**Results for niobium-doped crystals: distance to the site's neighbours, density of states near the Fermi level and substitution energy**

The table covers 6 niobium-doped crystals. Their distance to the site's neighbours, density of states near the Fermi level and substitution energy were obtained from calculations with r2SCAN+D3(BJ) in VASP 6.6.1.

| crystal | crystal structure | defect | mean distance to neighbours (Å) | DOS within 0.4 eV of the Fermi level (states/eV per atom) | substitution energy (eV) |
|---|---|---|---|---|---|
| TiTe2 | CdI2 type | Nb-doped, cell of 27 atoms | 2.80 | 0.481 | 1.1 |
| TaS2 | R-3m | Nb-doped, cell of 24 atoms | 2.48 | 0.445 | 0.0 |
| Ta2Se | P4/nmm | Nb-doped, cell of 24 atoms | 2.78 | 0.515 | −0.3 |
| ZrHfTa2Te8 | P2/m | Nb-doped, cell of 24 atoms | 2.82 | 0.432 | −0.4 |
| TaW3S8 | Pmm2 | Nb-doped, cell of 24 atoms | 2.45 | 0.341 | −0.9 |
| GeSn2Se6 | P-3m1 | Nb-doped, cell of 36 atoms | 2.62 | 0.154 | −1.0 |

Across the table, density of states near the Fermi level and substitution energy largely rise together. Nb-doped Ta2Se and Nb-doped TiTe2 do not follow this: Nb-doped Ta2Se has the higher density of states near the Fermi level (0.515 states/eV per atom against 0.481 states/eV per atom), but its substitution energy is lower (−0.3 eV against 1.1 eV). Of all entries, the density of states near the Fermi level is highest for Nb-doped Ta2Se, at 0.515 states/eV per atom, and lowest for Nb-doped GeSn2Se6, at 0.154 states/eV per atom. The defects are neutral, and their energies are for atoms exchanged with the pure elements.